## Distance to the site's neighbours, maximum atomic spin moment, maximum gap near the Fermi level and change in volume per atom for a set of point defects in crystals that contain fluorine

The table below lists the distance to the site's neighbours, maximum atomic spin moment, maximum gap near the Fermi level and change in volume per atom of 16 point defects in crystals that contain fluorine, all calculated at the PBEsol level with VASP.

| crystal | crystal structure | defect | mean distance to neighbours (Å) | max. spin moment of an atom (μB) | max. gap near the Fermi level (eV) | change in volume (%) |
|---|---|---|---|---|---|---|
| CrF3 | R-3c | Zn-doped, cell of 32 atoms | 2.0017 | 2.792 | 1.007 | 0.8 |
| LiVF3 | R3c | 12.5% Ti | 2.0874 | 2.697 | 0.571 | 0.6 |
| Cs2NaYF6 | Fm-3m | Zr-doped, cell of 40 atoms | 2.1213 | 0.721 | 6.957 | −0.7 |
| Mg3CdF8 | C2/m | 6.25% O | 2.0752 | 0.720 | 3.453 | 0.5 |
| LiNbF6 | R-3 | 4.17% O | 1.9939 | 0.717 | 3.239 | −0.7 |
| MgF2 | P4_2/mnm | Ag-doped, −2.4% biaxial strain in the (001) plane, cell of 24 atoms | 2.1656 | 0.598 | 3.925 | 3.4 |
| SrF2 | Pnma | S-doped, cell of 24 atoms | 2.8457 | 0.481 | 4.559 | 5.1 |
| SrClF | P4/nmm | Se-doped, cell of 24 atoms | 3.2727 | 0.477 | 4.029 | 1.7 |
| LiF | rock salt | S-doped, cell of 32 atoms | 2.2725 | 0.476 | 6.208 | 8.7 |
| Na2CaOF2 | P4/mmm | Ag-doped, +1% biaxial strain in the (001) plane, cell of 24 atoms | 2.3348 | 0.434 | 1.672 | −1.9 |
| NaAgF2 | Pm | 8.33% O | 2.2936 | 0.381 | 0.254 | −0.5 |
| PbF2 | R-3m | 25% Bi, −3% biaxial strain in the (111) plane | 2.5505 | 0.376 | 3.362 | 1.9 |
| KMgF3 | cubic perovskite | Sb-doped, cell of 35 atoms | 2.2730 | 0.314 | 3.155 | 7.2 |
| Tl2SiF6 | Fm-3m | Pb-doped, cell of 36 atoms | 2.9905 | 0.311 | 3.931 | 2.9 |
| InF3 | R-3c | Zn-doped, cell of 32 atoms | 1.9718 | 0.216 | 3.664 | −3.2 |
| KBe2BO3F2 | R32 | H-doped, cell of 36 atoms | 1.4524 | 0.187 | 4.960 | −0.5 |

One looks in vain here for a systematic link between the maximum gap near the Fermi level and the maximum atomic spin moment. At 2.792 μB, the maximum atomic spin moment of Zn-doped CrF3 is the largest in the table, whereas that of H-doped KBe2BO3F2, at 0.187 μB, is the smallest.